This entry collects 6 films that contain lead. For each one I list the work function and density of states near the Fermi level, calculated in GPAW 26.7.0 at the PBE level.

| crystal | film | work function (eV) | DOS within 0.2 eV of the Fermi level (states/eV per atom) |
|---|---|---|---|
| Li2Ag3Pb5(110) | 13 Å, Li at the surface | 3.49 | 0.3 |
| In3Pb2Te5(110) | 11 Å, Pb at the surface | 3.98 | 0.4 |
| SnPb2Sb3(100) | 9 Å, Pb at the surface | 4.09 | 0.4 |
| Au3Sn8Pb4(001) | 10 Å, Pb at the surface | 3.91 | 0.5 |
| Ni2PbSb3(100) | 10 Å, Pb at the surface | 4.03 | 0.6 |
| NbMnGe2Pb2(100) | 8 Å, Pb at the surface | 4.26 | 0.8 |

As a rough rule, a higher density of states near the Fermi level comes with a larger work function in these crystals. Au3Sn8Pb4(001) and SnPb2Sb3(100) do not fit the trend: density of states near the Fermi level 0.5 states/eV per atom against 0.4 states/eV per atom, yet work function 3.91 eV against 4.09 eV, so the work function of Au3Sn8Pb4(001) is smaller. Of all rows, NbMnGe2Pb2(100) shows the largest work function, at 4.26 eV. The smallest work function belongs to Li2Ag3Pb5(110), at 3.49 eV.